For 15 crystals of space group I4mm I ran PBEsol calculations in VASP 6.6.1. The table shows the resulting formation energy and density.

```
crystal	formation energy (eV/atom)	density (g/cm³)
LuYMgO4	-3.2146	7.3
HfTiPb2O6	-2.5278	9.3
GdMnInO4	-2.0861	7.5
SrRhPbO4	-1.5176	8.1
HfTaNbN3	-1.4401	12.7
IrWO5	-1.2191	6.3
Al8CoPtRh4Ru2	-0.9292	8.6
SrPd2GeAs	-0.7805	7.7
Hg2IF	-0.7126	7.8
Ce2GaSb4As	-0.5911	8.0
BaFe2SbP	-0.5617	6.7
TaNbS5	-0.4917	3.1
BaIn2AgIr	-0.2169	9.1
InCu2Au2Bi	-0.0564	12.6
InCu2AgAu2	0.0032	12.2
```

The density tells you little about the formation energy in this table. I don't see a consistent pattern. I find almost equal density values for HfTaNbN3 and InCu2Au2Bi, 12.7 g/cm³ and 12.6 g/cm³, but a clear gap in the formation energy, −1.4401 eV/atom against −0.0564 eV/atom.